This table holds calculated values of mean nearest-neighbour distance and surface energy for 16 films that contain carbon. The calculations used PET-MAD-S 1.6 and were run in UPET 0.3.1.

```
crystal         crystal structure    film  mean nearest-neighbour distance (Å)  surface energy (J/m²)
HfC(110)                rock salt   8.1 Å                               2.2412                  3.815
Ge4SnC(11-20)                P3m1   5.9 Å                               2.2396                  0.408
InC(0001)                P6_3/mmc  12.5 Å                               2.2257                  0.497
NbC(001)                rock salt  11.2 Å                               2.1648                  1.453
Nb2C(100)                    Pnma  10.9 Å                               2.1482                  3.195
Ta2VC3(001)                  Immm   4.6 Å                               2.1254                  3.961
NbW2CN2(11-20)              P-6m2   8.7 Å                               2.1167                  3.053
NbWCN(11-20)                 P3m1   7.4 Å                               2.1144                  3.303
TaNbC2(10-10)                R-3m   3.6 Å                               2.1010                  3.023
Ti3WC4(11-20)                R-3m   4.6 Å                               2.0938                  3.778
Si2Ge3C(100)                 Imm2   5.5 Å                               2.0513                  1.251
Si2GeC(11-20)                 R3m   8.4 Å                               1.9995                  0.642
Ti4C3N(11-20)                R-3m   6.1 Å                               1.9968                  3.633
Al2CS(11-20)                  R3m   5.2 Å                               1.9856                  1.411
VWCN(11-20)                   R3m   6.1 Å                               1.9557                  2.295
HfSiC2(11-20)                 R3m   9.9 Å                               1.9232                  1.533
```

The surface energy is highest for Ta2VC3(001) at 3.961 J/m² and lowest for Ge4SnC(11-20) at 0.408 J/m². We find no clear link between the surface energy and the mean nearest-neighbour distance for this set of crystals. Among the 3 crystals that contain germanium, the surface energy averages 0.767 J/m². Outside this group the average is 2.688 J/m².